For 17 crystals that contain nitrogen, we calculated the band gap and effective electron mass with LDA, using CP2K. The results are collected in the table below. All structures were taken from an earlier relaxation with PBEsol. The mean atomic mass in the table is not a calculated quantity. It follows directly from the chemical formula.

| crystal | structure | mean atomic mass (u) | band gap (eV) | electron mass (mₑ) |
|---|---|---|---|---|
| Al2InB3N6 | Cm | 23.77 | 1.927 | 0.449 |
| Al2Ga3InN6 | P3m1 | 38.50 | 1.168 | 0.207 |
| YSc2B3N6 | C2 | 24.61 | 1.957 | 0.837 |
| ScGa3In2N6 | P31m | 47.32 | 1.478 | 0.192 |
| Y2Sc2InN5 | C2/m | 45.26 | 0.653 | 0.354 |
| ZnSiN2 | R-3m | 30.37 | 2.142 | 0.434 |
| TiZnIn2N4 | P-6m2 | 49.86 | 0.344 | 0.089 |
| Sc2Al3GaN6 | Cm | 27.05 | 3.160 | 0.299 |
| Sc3AlInN5 | Imm2 | 34.67 | 0.719 | 0.316 |
| Si2GeSn3N8 | Imm2 | 42.64 | 1.019 | 0.194 |
| YAl2GaN4 | P-42m | 33.58 | 1.896 | 0.241 |
| Sc3InN4 | I4/mmm | 38.21 | 0.469 | 0.271 |
| B3PN2 | I-4m2 | 15.24 | 1.272 | 0.410 |
| Sc3Al2InN6 | Cm | 32.31 | 1.776 | 0.692 |
| Sc2InN3 | I4/mmm | 41.13 | 0.403 | 0.276 |
| BN | wurtzite | 12.41 | 5.072 | 0.401 |
| ScAlIn2N4 | P3m1 | 44.70 | 1.003 | 0.183 |

Crystals with a larger band gap mostly show a lower mean atomic mass, although not every pair need follow this. The trend does not hold for ScGa3In2N6 and Sc3InN4. Although the band gap of ScGa3In2N6 is larger (1.478 eV versus 0.469 eV), its mean atomic mass (47.32 u) is higher than that of Sc3InN4 (38.21 u). BN has the largest band gap in the table, at 5.072 eV, and TiZnIn2N4 has the smallest band gap, at 0.344 eV. The 10 crystals that contain indium have a mean band gap of 0.994 eV, compared with 2.360 eV for the rest.